**Calculated c-axis phonon-limited resistivity at 300 K, c-axis product of resistivity and mean free path and mean nearest-neighbour distance of crystals of space group R-3m**

Unnamed-code calculations at the PBEsol level gave the c-axis phonon-limited resistivity at 300 K, c-axis product of resistivity and mean free path and mean nearest-neighbour distance of 8 crystals of space group R-3m shown in the table. Unlike the other columns, the mean atomic mass is not calculated but taken from the formula.

| crystal | mean atomic mass (u) | c-axis phonon-limited resistivity at 300 K (μΩ cm) | c-axis product of resistivity and mean free path (×10⁻¹⁶ Ω m²) | mean nearest-neighbour distance (Å) |
|---|---|---|---|---|
| AuPt | 196 | 3 | 10.820 | 2.81 |
| W3Mo2 | 149 | 5 | 7.353 | 2.72 |
| Hf2C | 123 | 32 | 16.694 | 2.25 |
| Ag2Sn | 111 | 10 | 12.236 | 2.87 |
| Pd | 106 | 21 | 7.440 | 2.73 |
| LuZrN2 | 74 | 12 | 10.694 | 2.29 |
| Zr2C | 65 | 37 | 22.044 | 2.28 |
| Ti2C | 36 | 39 | 20.145 | 2.10 |

There is a tendency for the mean atomic mass to be lower in crystals whose c-axis phonon-limited resistivity at 300 K is higher. The trend is broken by Hf2C and LuZrN2. With 32 μΩ cm, Hf2C has a higher c-axis phonon-limited resistivity at 300 K than LuZrN2 with 12 μΩ cm, but the mean atomic mass of Hf2C (123 u) is higher than that of LuZrN2 (74 u). Of the crystals in the table, 3 contain carbon. Their mean c-axis phonon-limited resistivity at 300 K is 36 μΩ cm, while that of the others is 10 μΩ cm.